Table of minimum direct gap and surface energy for films with (11-20) faces

The table below lists the minimum direct gap and surface energy of 18 films with (11-20) faces, all calculated with PBEsol in GPAW.

\begin{tabular}{lrrrr}
\hline
crystal & crystal structure & film & minimum direct gap (eV) & surface energy (J/m²) \\
\hline
SiGe5C2(11-20) & P3m1 & 9.0 Å & 0.173 & 0.65 \\
Ag6TeO6(11-20) & R-3 & 10.3 Å & 0.456 & 0.67 \\
VAlC2(11-20) & R3m & 8.1 Å & 0.719 & 2.18 \\
Y2AlInN4(11-20) & P3m1 & 5.4 Å & 0.990 & 1.23 \\
GaSb(11-20) & wurtzite & 10.8 Å & 1.026 & 0.49 \\
Cd2HgTe2Se(11-20) & P3m1 & 6.7 Å & 1.221 & 0.26 \\
B2SbAs(11-20) & R3m & 3.5 Å & 1.381 & 1.06 \\
Cd3TeSe2(11-20) & P3m1 & 6.6 Å & 1.430 & 0.32 \\
ZnCd2Te2Se(11-20) & P3m1 & 6.6 Å & 1.496 & 0.32 \\
HgS(11-20) & wurtzite & 4.2 Å & 1.501 & 0.18 \\
ZrCu2WO6(11-20) & R-3 & 5.2 Å & 1.681 & 0.59 \\
GaCuSeS(11-20) & P3m1 & 3.9 Å & 1.712 & 0.24 \\
MgZnO2(11-20) & P3m1 & 9.8 Å & 2.074 & 1.24 \\
LiScS2(11-20) & P-6m2 & 4.3 Å & 2.097 & 0.45 \\
HgZnTe2(11-20) & P3m1 & 4.4 Å & 2.124 & 0.17 \\
BN(11-20) & wurtzite & 3.8 Å & 2.660 & 2.84 \\
MgO(11-20) & wurtzite & 5.0 Å & 2.826 & 1.47 \\
Ba2HF3(11-20) & R3m & 4.4 Å & 3.568 & 0.39 \\
\hline
\end{tabular}

No crystal in the table exceeds the minimum direct gap of Ba2HF3(11-20), at 3.568 eV, and none falls below that of SiGe5C2(11-20), at 0.173 eV. In this set, the surface energy does not follow the minimum direct gap in any obvious way.